Crystals that contain oxygen: elastic constant C12 and Poisson's ratio

To get a feel for how such data can be read, we start from a table of 11 crystals that contain oxygen. Their elastic constant C12 and Poisson's ratio were calculated with PBE in the unnamed code. A calculation of this kind does not reveal whether each crystal can be made in practice, and some of the crystals here exist only on paper.

```
crystal           structure  C12 (GPa)  Poisson's ratio
GeO2                 P3_221      20.60            0.222
Al2O3                  R-3c     149.03            0.239
HfAl2PbO6            P4/mmm     151.95            0.245
SrZrO3     cubic perovskite      73.52            0.255
TlSbO3                  R-3      46.51            0.263
MoO3              ReO3 type      46.52            0.273
KHf2AlO6              Fm-3m      68.11            0.297
Y2ScAlO6                 R3     140.37            0.305
SnO2                 P3_221      11.42            0.312
LuGaIn2O6                R3     138.77            0.322
VO2                  I4/mmm      73.65            0.436
```

If we compare the Poisson's ratio with the elastic constant C12, no clear pattern appears in these data.